Comparison of distance to the site's neighbours and change in volume per atom across point defects in crystals that contain tin

Listed below are the distance to the site's neighbours and change in volume per atom of 12 point defects in crystals that contain tin. None of the values is taken from experiment: each was calculated with PBEsol, with VASP used for the runs.

```
crystal,crystal structure,defect,mean distance to neighbours (Å),change in volume (%)
Si4SnC5,Cm,"Ge-doped, cell of 30 atoms",1.977,0.9
Si5SnC6,R3,20% In,2.157,8.4
Si2Sn,F222,"P-doped, +1.6% biaxial strain in the (110) plane, cell of 30 atoms",2.403,-0.4
GeSnS4,I-4,"In-doped, cell of 30 atoms",2.463,-0.8
Ge3Sn,P-4m2,4.17% Al,2.494,0.0
SiSn,R-3m,12.5% Al,2.556,-3.3
HgPtSn,half-Heusler,"Ni-doped, cell of 24 atoms",2.663,-1.8
Li3Ag3Sn2,Pmmm,8.33% Zn,2.877,-0.3
InAuSn2,P4mm,12.5% Ag,3.025,0.1
GeSnTeSe,R3m,25% I,3.088,3.7
Sn2SbCl,R-3m,"Bi-doped, cell of 28 atoms",3.096,0.4
Ca2Sn3Pb3,P-4m2,25% Y,3.351,-1.0
```

The change in volume per atom ranges from -3.3 % for SiSn with 12.5% Al to 8.4 % for Si5SnC6 with 20% In. When the distance to the site's neighbours is compared with the change in volume per atom, no consistent pattern is found for these crystals.